We consider 11 films with (100) faces. Their surface energy, ionisation energy and minimum direct gap were computed in VASP 6.6.1 at the PBEsol level and are listed below.

```json
[
  {"crystal": "Sc4AlN5(100)", "crystal structure": "I4/m", "film": "13.9 Å", "surface energy (J/m²)": 1.807, "ionisation energy (eV)": 3.692, "minimum direct gap (eV)": 0.703},
  {"crystal": "MgTaNbO6(100)", "crystal structure": "P-42_1m", "film": "4.7 Å", "surface energy (J/m²)": 1.045, "ionisation energy (eV)": 7.994, "minimum direct gap (eV)": 3.135},
  {"crystal": "YSc2InN4(100)", "crystal structure": "I-4m2", "film": "4.6 Å", "surface energy (J/m²)": 0.999, "ionisation energy (eV)": 3.605, "minimum direct gap (eV)": 0.960},
  {"crystal": "TiO2(100)", "crystal structure": "P4_2/mnm", "film": "6.9 Å", "surface energy (J/m²)": 0.928, "ionisation energy (eV)": 7.799, "minimum direct gap (eV)": 2.139},
  {"crystal": "Al4InSb4P(100)", "crystal structure": "I-4", "film": "19.2 Å", "surface energy (J/m²)": 0.899, "ionisation energy (eV)": 4.996, "minimum direct gap (eV)": 0.771},
  {"crystal": "GaIn4P5(100)", "crystal structure": "Imm2", "film": "6.1 Å", "surface energy (J/m²)": 0.751, "ionisation energy (eV)": 5.247, "minimum direct gap (eV)": 0.720},
  {"crystal": "In3AsP2(100)", "crystal structure": "I-4m2", "film": "6.3 Å", "surface energy (J/m²)": 0.674, "ionisation energy (eV)": 5.061, "minimum direct gap (eV)": 0.979},
  {"crystal": "Li2CdSiO4(100)", "crystal structure": "C2/m", "film": "4.8 Å", "surface energy (J/m²)": 0.647, "ionisation energy (eV)": 3.311, "minimum direct gap (eV)": 2.274},
  {"crystal": "YAgTe2(100)", "crystal structure": "P-42_1m", "film": "3.5 Å", "surface energy (J/m²)": 0.633, "ionisation energy (eV)": 5.019, "minimum direct gap (eV)": 0.969},
  {"crystal": "Ga2InSb3(100)", "crystal structure": "Imm2", "film": "4.4 Å", "surface energy (J/m²)": 0.430, "ionisation energy (eV)": 4.818, "minimum direct gap (eV)": 1.242},
  {"crystal": "HgTe(100)", "crystal structure": "zinc blende", "film": "11.5 Å", "surface energy (J/m²)": 0.190, "ionisation energy (eV)": 4.838, "minimum direct gap (eV)": 0.373}
]
```

For these crystals, the minimum direct gap and the ionisation energy appear to be unrelated. Of all entries, MgTaNbO6(100) has the largest minimum direct gap (3.135 eV). At the other end stands HgTe(100), with 0.373 eV. Consider the 3 crystals that contain oxygen. Their mean minimum direct gap is 2.516 eV. The remaining crystals average 0.840 eV.